For 12 crystals that contain cadmium I calculated the band gap, density and mean nearest-neighbour distance with r2SCAN+rVV10, using VASP 6.6.1, and collected the results in the table below.

| crystal | band gap (eV) | density (g/cm³) | mean nearest-neighbour distance (Å) |
|---|---|---|---|
| CdCuPb2O4 (P4mm) | 0.00 | 8.7 | 2.16 |
| Cd3HgS4 (Pm-3m) | 0.00 | 6.8 | 2.73 |
| YCd (CsCl type) | 0.00 | 6.5 | 3.22 |
| CdGeSe (P3m1) | 0.00 | 6.5 | 2.77 |
| CdS (NiAs type) | 1.26 | 5.9 | 2.73 |
| MgCdHgTe3 (P3m1) | 0.68 | 5.8 | 2.81 |
| CdPbSe2 (P-6m2) | 0.00 | 5.7 | 2.70 |
| MgCdHgSe3 (P3m1) | 0.63 | 5.7 | 2.61 |
| CdS (zinc blende) | 1.50 | 4.8 | 2.54 |
| CdZnS2 (P-3m1) | 1.62 | 4.6 | 2.44 |
| CdCl2 (Ibam) | 3.59 | 3.8 | 2.52 |
| K4CdAs2 (R-3m) | 0.95 | 2.6 | 2.98 |

As a rough rule, crystals with a higher density here tend to have a smaller band gap, though not in every case. For CdS (NiAs type) and CdPbSe2, the density is 5.9 g/cm³ and 5.7 g/cm³, and the band gap is 1.26 eV and 0.00 eV. Here the crystal with the higher density has the larger band gap, against the tendency. Another exception: CdS (zinc blende) has a higher density than K4CdAs2 (4.8 g/cm³ against 2.6 g/cm³), but its band gap is larger, 1.50 eV compared with 0.95 eV.